This brief covers 6 crystals of space group Imm2. For each, it gives transverse speed of sound and mean nearest-neighbour distance. The values come from PBE calculations run in VASP.

| crystal | transverse speed of sound (km/s) | mean nearest-neighbour distance (Å) |
|---|---|---|
| Ga2InP3 | 3.17 | 2.41 |
| NbVP2 | 4.32 | 2.45 |
| Ga5Sb2As2P | 2.67 | 2.49 |
| Al2In3Sb3As2 | 2.25 | 2.69 |
| AlGaInAs3 | 2.68 | 2.52 |
| Zn4HgTeSe4 | 1.98 | 2.54 |

No crystal here exceeds Al2In3Sb3As2 in mean nearest-neighbour distance, at 2.69 Å. None falls below Ga2InP3, at 2.41 Å. Sorting by transverse speed of sound roughly reverses the order by mean nearest-neighbour distance. The crystals with a higher transverse speed of sound mostly show a smaller mean nearest-neighbour distance. NbVP2 goes against this trend. Its transverse speed of sound is higher than that of Ga2InP3, 4.32 km/s against 3.17 km/s. Yet its mean nearest-neighbour distance is larger, 2.45 Å against 2.41 Å. Whether each crystal can be made is not shown here. Some are purely hypothetical.